The table covers 10 films that contain hafnium. Its columns give the ionisation energy, electron affinity and band gap. Every value comes from a calculation with r2SCAN in the unnamed code. Relaxation of the structures was done first, with PBEsol.

```
crystal,crystal structure,film,ionisation energy (eV),electron affinity (eV),band gap (eV)
Hf3As2S3(10-10),P-62m,6.2 Å,3.601,3.428,0.2
HfSiC2(11-20),–,"10 Å, Hf at the surface",3.794,2.767,1.0
Hf2TiSi3C6(11-20),–,"10 Å, Ti at the surface",4.162,3.410,0.8
HfSe2(001),P2_1/c,9.7 Å,5.479,4.226,1.3
HfTiSe4(010),Pc,19.4 Å,5.957,5.504,0.5
Sr2ZrHfO6(100),I4/m,8.6 Å,6.106,1.908,4.2
Hf2SO3(001),–,"10 Å, S at the surface",7.289,4.190,3.1
HfSiO4(100),Pmn2_1,6.0 Å,7.445,2.865,4.6
HfTiO4(100),C2/m,12.1 Å,7.547,3.604,3.9
HfGeO4(001),I4_1/a,10.5 Å,7.907,3.482,4.4
```

HfGeO4(001) has the highest ionisation energy in the table, at 7.907 eV. Hf3As2S3(10-10) has the lowest, at 3.601 eV. In most pairs of crystals, the one with the higher ionisation energy also has the larger band gap. Check HfTiSe4(010) and HfSiC2(11-20) for yourself. HfTiSe4(010) has the higher ionisation energy (5.957 eV, against 3.794 eV for HfSiC2(11-20)), yet its band gap (0.5 eV) is smaller than that of HfSiC2(11-20) (1.0 eV). 5 crystals in the table contain oxygen. Their mean ionisation energy is 7.259 eV. The others average 4.599 eV.